## Calculated band gap and ionisation energy of films that contain fluorine

We report here the band gap and ionisation energy of 6 films that contain fluorine, each calculated with HSE06@PBE in GPAW. All calculations were performed on structures relaxed beforehand with PBEsol.

```json
[
  {"crystal": "BaIF(100)", "crystal structure": "P4/nmm", "film": "6.9 Å", "band gap (eV)": 4.088, "ionisation energy (eV)": 5.444},
  {"crystal": "Sn2IF3(110)", "crystal structure": "Cmcm", "film": "8.1 Å", "band gap (eV)": 3.497, "ionisation energy (eV)": 5.965},
  {"crystal": "LaAgF4(11-20)", "crystal structure": "R-3m", "film": "6.2 Å", "band gap (eV)": 4.713, "ionisation energy (eV)": 7.080},
  {"crystal": "Cs2InAgF6(110)", "crystal structure": "Fm-3m", "film": "9.6 Å", "band gap (eV)": 4.216, "ionisation energy (eV)": 7.654},
  {"crystal": "SrCa2F6(10-10)", "crystal structure": "P-3m1", "film": "10.2 Å", "band gap (eV)": 7.831, "ionisation energy (eV)": 9.030},
  {"crystal": "PdF4(100)", "crystal structure": "I4_1md", "film": "6.6 Å", "band gap (eV)": 1.322, "ionisation energy (eV)": 10.267}
]
```

At 10.267 eV, the ionisation energy of PdF4(100) is the highest in the table. That of BaIF(100), 5.444 eV, is the lowest. No clear relation between band gap and ionisation energy is apparent in this table.